# Results for crystals of space group P3m1: estimated Vickers hardness and formation energy

Calculated estimated Vickers hardness and formation energy for 8 crystals of space group P3m1 are tabulated here. Method: PET-OMat-S, program: UPET 0.3.1.

| crystal | estimated Vickers hardness (GPa) | formation energy (eV/atom) |
|---|---|---|
| Ga5InAs6 | 5 | -0.3001 |
| Al2GaSbAs2 | 5 | -0.2967 |
| Ga5In3N8 | 12 | -0.2420 |
| Al4Sb3As | 4 | -0.2003 |
| AlGaInSb3 | 3 | -0.1123 |
| GaIn2Sb3 | 3 | -0.1047 |
| GaIn2N3 | 10 | -0.0845 |
| Ge7C | 7 | 0.3397 |

The estimated Vickers hardness and the formation energy show no clear relation in this table. Ge7C has the highest formation energy (0.3397 eV/atom), Ga5InAs6 the lowest (-0.3001 eV/atom). The 3 crystals that contain arsenic have a mean formation energy of -0.2657 eV/atom. The others average -0.0408 eV/atom.